## Table of density and volume per atom for a set of crystals with the diamond structure

The table below lists the density and volume per atom of 11 crystals with the diamond structure, as calculated with r2SCAN in VASP.

```
crystal,density (g/cm³),volume per atom (Å³)
Ta,10.9,27.48
Hg,8.5,38.99
Rh,8.4,20.45
Ni,6.2,15.75
Nb,6.1,25.18
Zr,5.1,29.73
Sb,4.9,41.57
Ba,4.0,56.85
Sc,2.3,32.39
Be,1.0,15.02
Mg,1.0,40.54
```

The values of volume per atom and density do not appear to be related in any systematic way here. The density is obtained as the mean atomic mass divided by the volume per atom. With the mass in u and the volume in Å³, the quotient is multiplied by 1.6605 to give g/cm³. The volume per atom ranges from 15.02 Å³ for Be to 56.85 Å³ for Ba.